The data cover 13 crystals that contain cobalt. Their elastic constant C44 and minimum optical phonon frequency were computed in SevenNet at the SevenNet-0 level.

```
crystal     structure  C44 (GPa)  min. optical phonon at Γ (cm⁻¹)
Hf2Co          I4/mcm       4.77                               51
InCoNi           P3m1       9.49                               69
Fe2Co3Pt3        R-3m      20.31                               43
K2CoNiO4        P-3m1      23.06                               51
Fe2Co5Ni3        P3m1      38.46                               30
MnCo9PdPt        P3m1      39.50                               66
Fe2Co2Ni          R3m      44.14                               63
Co8Si3Ge5          R3      55.66                               96
Co2CuSn       Heusler      62.44                              134
Fe3Co2Ni7       P-4m2      70.91                               84
TiNbCo6        P4/mmm      86.41                              121
Fe2Co2NiPt       P4mm      87.47                               79
MnFeCo2          P4mm     167.34                              126
```

The highest elastic constant C44 in the table belongs to MnFeCo2, at 167.34 GPa. The lowest belongs to Hf2Co, at 4.77 GPa. As a rule, a higher elastic constant C44 comes with a higher minimum optical phonon frequency. The trend is clear but not strict. Fe2Co5Ni3 and InCoNi form an exception. The elastic constant C44 of Fe2Co5Ni3 is 38.46 GPa, against 9.49 GPa for InCoNi. The minimum optical phonon frequency of Fe2Co5Ni3 is 30 cm⁻¹, which is lower than the 69 cm⁻¹ of InCoNi. Likewise, Fe2Co2NiPt runs against the tendency when compared with Co2CuSn. Its elastic constant C44 of 87.47 GPa is higher than the 62.44 GPa of Co2CuSn. Its minimum optical phonon frequency of 79 cm⁻¹ is lower than the 134 cm⁻¹ of Co2CuSn. TiNbCo6 and Fe2Co2NiPt agree closely in elastic constant C44, with 86.41 GPa and 87.47 GPa. They differ clearly in minimum optical phonon frequency, with 121 cm⁻¹ and 79 cm⁻¹.